Calculations with r2SCAN in the unnamed plane-wave code gave the electron affinity and surface energy for 14 films with (001) faces, which are tabulated below.

| crystal | crystal structure | film | electron affinity (eV) | surface energy (J/m²) |
|---|---|---|---|---|
| GeO2(001) | rutile | 10.2 Å | 5.9 | 2.36 |
| HfTe2(001) | Fd-3m | 14.1 Å | 5.1 | 0.40 |
| TiO2(001) | P2_1/c | 5.0 Å | 4.6 | 0.82 |
| Mg3Zn2O5(001) | Immm | 22.7 Å | 4.1 | 1.85 |
| SiO2(001) | rutile | 9.4 Å | 3.7 | 2.95 |
| PbSe(001) | rock salt | 9.2 Å | 3.5 | 0.28 |
| BaTiS4(001) | C2/c | 5.6 Å | 3.5 | 0.23 |
| Li9Bi2Sb(001) | Immm | 7.0 Å | 3.4 | 0.58 |
| Al2O3(001) | C2/m | 16.5 Å | 3.2 | 1.73 |
| YbTe(001) | rock salt | 6.2 Å | 3.0 | 0.40 |
| BaMoO4(001) | I4_1/a | 12.6 Å | 2.8 | 0.43 |
| YSc2N3(001) | Cmcm | 7.0 Å | 2.6 | 1.16 |
| GaBiO3(001) | Pcca | 5.0 Å | 2.6 | 0.99 |
| LaYO3(001) | C2/m | 22.9 Å | 1.2 | 0.84 |

The extremes of the surface energy were 2.95 J/m² for SiO2(001) and 0.23 J/m² for BaTiS4(001). No clear relation between the electron affinity and the surface energy was found in this table. A mean surface energy of 1.50 J/m² was found for the 8 crystals that contain oxygen, and one of 0.51 J/m² for the rest.